**Maximum atomic spin moment and degree of spin polarisation near the Fermi level of crystals that contain cobalt**

We take 12 crystals that contain cobalt and compare their maximum atomic spin moment and degree of spin polarisation near the Fermi level, calculated with AM05 using VASP 6.6.1. The crystal structures were relaxed beforehand with PBEsol, a different method from the one used here.

```
crystal           max. spin moment of an atom (μB)  degree of spin polarisation (%)
MnFe3Co2 (P-3m1)                              2.55                               31
FeCoB (Ima2)                                  1.94                               28
CoNi2Pd2 (R3m)                                1.82                               72
Co3Ir (Pmm2)                                  1.71                                8
CoRh (Amm2)                                   1.70                               14
Co3Ag3Sn2 (P4mm)                              1.56                               63
CoCu (Amm2)                                   1.54                               66
Co2BrN (P3m1)                                 1.43                               19
CoNiRu2 (P3m1)                                1.43                               19
TaCoIr (Imma)                                 0.62                               17
CoPtB (Ima2)                                  0.57                               36
CoNiB (Ima2)                                  0.27                               27
```

Plot maximum atomic spin moment against degree of spin polarisation near the Fermi level for this set and you get a scatter without an obvious trend.